This memo covers 9 point defects in crystals that contain tantalum. For each one the table gives the change in volume per atom, maximum atomic spin moment, gap between filled and empty levels and distance to the site's neighbours, calculated with r2SCAN in the unnamed code.

```
crystal	crystal structure	defect	change in volume (%)	max. spin moment of an atom (μB)	gap between filled and empty levels (eV)	mean distance to neighbours (Å)
Ta3S5	P1	10% Cl	1.8	0.6	0.00	2.541
K3TaO8	I-42m	Hf-doped, cell of 48 atoms	0.9	0.1	0.00	2.110
LiTaO3	R3c	In-doped, cell of 40 atoms	1.6	0.5	0.42	2.121
ScTaO4	P2/c	12.5% Ir	-0.3	0.9	0.47	1.974
TaVO5	P2_1/m	5% N	0.2	0.5	0.57	1.662
Sr2TaGaO6	I4/m	N-doped, cell of 30 atoms	0.8	0.6	0.61	2.021
Y2TaNbO8	C2	P-doped, cell of 24 atoms	7.1	0.4	0.94	2.417
LuYTa2O8	C2	12.5% N	1.6	0.6	1.12	2.004
Ba3SrTa2O9	P6_3/m	N-doped, cell of 30 atoms	0.4	0.7	1.19	2.182
```

I find the largest change in volume per atom for P-doped Y2TaNbO8, 7.1 %, and the smallest change in volume per atom for ScTaO4 with 12.5% Ir, -0.3 %. Crystals with a larger change in volume per atom tend to have a larger distance to the site's neighbours as well, though not in every case. One exception is LuYTa2O8 with 12.5% N: its change in volume per atom is larger than that of N-doped Ba3SrTa2O9 (1.6 % against 0.4 %), yet its distance to the site's neighbours is smaller (2.004 Å against 2.182 Å).